# Computed work function and surface energy of films that contain titanium

We run the unnamed code with r2SCAN+rVV10 on 8 films that contain titanium and report their calculated work function and surface energy in the table.

```
crystal,crystal structure,film,work function (eV),surface energy (J/m²)
TiFe2Si(110),Heusler,9.9 Å,4.5,3.34
Ti2CoNi2Si4(11-20),P3m1,3.8 Å,4.4,2.29
Ti2BC(100),P2_1/m,4.4 Å,3.3,2.04
TiSi(010),Cmmm,16.8 Å,3.6,1.43
Ti2In5(100),P4/mbm,14.9 Å,3.9,1.45
ZrTi5N6(100),C2/m,19.2 Å,2.9,2.07
TiNiGe(110),half-Heusler,5.9 Å,4.3,2.64
Hf2TiC3(110),I4/mmm,9.1 Å,4.2,2.05
```

The work function ranges from 2.9 eV for ZrTi5N6(100) to 4.5 eV for TiFe2Si(110). Crystals with a higher surface energy mostly have a larger work function as well. ZrTi5N6(100) and Ti2In5(100) run against this tendency: ZrTi5N6(100) has the higher surface energy of the two (2.07 J/m² against 1.45 J/m²), yet its work function, 2.9 eV, is smaller than that of Ti2In5(100), 3.9 eV. ZrTi5N6(100) and Hf2TiC3(110) have nearly the same surface energy (2.07 J/m² and 2.05 J/m²) but clearly different values of the work function (2.9 eV and 4.2 eV).